Formation energy, density and volume per atom for a set of crystals of space group P-3m1 that contain antimony

Listed are 9 crystals of space group P-3m1 that contain antimony together with their formation energy, density and volume per atom. The values were calculated in UPET with PET-OMat-S.

```
crystal     formation energy (eV/atom)  density (g/cm³)  volume per atom (Å³)
WMoSb2                            0.53             10.0                  21.7
CuAuSb2                          −0.03              9.5                  22.1
Bi2SbSe3                         −0.13              7.8                  27.6
ScMn2Sb2                         −0.15              5.9                  22.6
CaCd2Sb2                         −0.45              5.7                  29.5
SrCaCu2Sb2                       −0.67              5.5                  24.9
SrZn2Sb2                         −0.47              5.5                  28.0
CaSn2Sb2                         −0.26              5.4                  32.1
AlSb2P3                           0.01              5.0                  20.3
```

For most pairs of crystals in the table, the one with the larger volume per atom has the lower formation energy. The tendency does not hold for CaSn2Sb2 and SrCaCu2Sb2. With a volume per atom of 32.1 Å³, CaSn2Sb2 exceeds SrCaCu2Sb2 (24.9 Å³) in this respect, but its formation energy of −0.26 eV/atom is higher than that of SrCaCu2Sb2, which is −0.67 eV/atom. Of all entries, the volume per atom is largest for CaSn2Sb2 and smallest for AlSb2P3, the values being 32.1 Å³ and 20.3 Å³ respectively. WMoSb2 and CuAuSb2 have nearly the same volume per atom, 21.7 Å³ and 22.1 Å³, yet differ clearly in formation energy, with 0.53 eV/atom against −0.03 eV/atom.